### Calculated formation energy, mean nearest-neighbour distance and density of states near the Fermi level for crystals of space group R-3m

Let us work through a set of 9 crystals of space group R-3m. Their formation energy, mean nearest-neighbour distance and density of states near the Fermi level were calculated with the unnamed code at the r2SCAN level and are listed below. The mean atomic mass is not a result of the calculations. It follows directly from the chemical formula.

\begin{tabular}{lrrrr}
\hline
crystal & mean atomic mass (u) & formation energy (eV/atom) & mean nearest-neighbour distance (Å) & DOS within 0.2 eV of the Fermi level (states/eV per atom) \\
\hline
Au3Pd3Sn2 & 143 & -0.238 & 2.754 & 0.346 \\
Ni3Au3Sn2 & 126 & -0.002 & 2.595 & 0.435 \\
Cd3HgSe4 & 107 & -0.510 & 2.844 & 0.323 \\
Hf5N4 & 105 & -1.680 & 2.247 & 0.455 \\
Al2Cu3Pt3 & 104 & -0.531 & 2.542 & 0.281 \\
Ni3Sn2Te2 & 96 & -0.044 & 2.575 & 0.639 \\
MgGa3Ni4 & 59 & -0.354 & 2.449 & 0.423 \\
FeNiSi4 & 38 & -0.284 & 2.296 & 0.388 \\
Ti4C3O & 30 & -1.522 & 2.112 & 0.378 \\
\hline
\end{tabular}

The mean nearest-neighbour distance ranges from 2.112 Å for Ti4C3O up to 2.844 Å for Cd3HgSe4. In most rows, the mean nearest-neighbour distance is larger when the mean atomic mass is higher. This is a tendency rather than a strict rule.

A departure from this is found for Hf5N4 and Ni3Sn2Te2. Although the mean atomic mass of Hf5N4 is higher (105 u versus 96 u), its mean nearest-neighbour distance is smaller (2.247 Å versus 2.575 Å). Cd3HgSe4 and Hf5N4 are close in mean atomic mass (107 u and 105 u) and still differ clearly in mean nearest-neighbour distance (2.844 Å and 2.247 Å).